The table lists the Debye temperature and maximum zone-centre phonon frequency without LO shift of 14 crystals of space group Imm2, calculated with PBE in GPAW.

| crystal | elastic Debye temperature (K) | max. phonon at Γ, no LO shift (cm⁻¹) |
|---|---|---|
| ZnHg2Te3 | 154.6 | 163.21 |
| In3SbAsP | 230.3 | 273.18 |
| In3AsP2 | 271.3 | 311.79 |
| AlGa2Sb2As | 278.5 | 328.60 |
| Al3SbAs2 | 342.4 | 342.31 |
| TiNbP2 | 535.5 | 373.08 |
| TaNbP2 | 471.9 | 391.48 |
| Al3As2P | 423.3 | 408.61 |
| Al3AsP2 | 474.4 | 423.54 |
| BeCd2Se2S | 250.2 | 467.81 |
| TaNbN2 | 684.8 | 581.26 |
| In2BAsP2 | 355.2 | 679.48 |
| Si2SnC3 | 775.9 | 817.13 |
| SiC | 981.4 | 886.01 |

A higher Debye temperature generally goes with a higher maximum zone-centre phonon frequency without LO shift in this set. Comparing TiNbP2 with BeCd2Se2S gives a counterexample. The Debye temperature of TiNbP2 (535.5 K) exceeds that of BeCd2Se2S (250.2 K), while the maximum zone-centre phonon frequency without LO shift of TiNbP2 (373.08 cm⁻¹) is lower than that of BeCd2Se2S (467.81 cm⁻¹).

Among the entries, the highest Debye temperature belongs to SiC, at 981.4 K, and the lowest to ZnHg2Te3, at 154.6 K. The mean Debye temperature is 339.3 K among the 7 crystals that contain arsenic and 550.6 K among the remainder.